**Calculated bulk modulus and mean nearest-neighbour distance of crystals of space group Imm2**

This table lists the bulk modulus and mean nearest-neighbour distance of 8 crystals of space group Imm2. All values were calculated with MACE-MPA-0 in MACE 0.3.16.

| crystal | bulk modulus (GPa) | mean nearest-neighbour distance (Å) |
|---|---|---|
| Ge3Sn4Pb3 | 33 | 2.747 |
| PdRh7Mo | 252 | 2.674 |
| CoPt | 239 | 2.613 |
| ZrHf3N4 | 260 | 2.262 |
| CaZn6O7 | 115 | 2.021 |
| Zn6CdO7 | 120 | 2.019 |
| LaYAl2O6 | 187 | 2.001 |
| BeCd2O3 | 119 | 1.858 |

Now compare mean nearest-neighbour distance and bulk modulus. In this table there is no clear relation between them. Start with the extremes. Ge3Sn4Pb3 has the largest mean nearest-neighbour distance in the table, at 2.747 Å. BeCd2O3 has the smallest, at 1.858 Å.